Values of band gap and electron affinity in single layers

Calculated band gap and electron affinity (method HSEsol, code unnamed) are tabulated for 8 single layers. The structures used here come from an earlier relaxation with PBEsol.

```
crystal    band gap (eV)  electron affinity (eV)
CrClO               3.30                   4.187
IrBr3               3.19                   3.492
CrBrO               2.90                   4.027
Y2Sb4Te9            1.44                   4.070
Sc2Sb4Te9           1.17                   4.083
RuBr3               1.14                   5.332
Bi2Sb4Te9           1.12                   4.230
In2Sb4Te9           0.38                   4.771
```

CrClO marks the upper end of the band gap range with 3.30 eV, and In2Sb4Te9 the lower end with 0.38 eV. A larger electron affinity mostly goes with a smaller band gap.

Compare CrClO and CrBrO: electron affinity 4.187 eV and 4.027 eV, band gap 3.30 eV and 2.90 eV. Despite the larger electron affinity, CrClO has the larger band gap. With almost equal electron affinities, 4.187 eV and 4.230 eV, CrClO and Bi2Sb4Te9 still differ clearly in band gap: 3.30 eV against 1.12 eV. The mean band gap is 1.03 eV for the 4 crystals that contain tellurium and 2.63 eV for all others.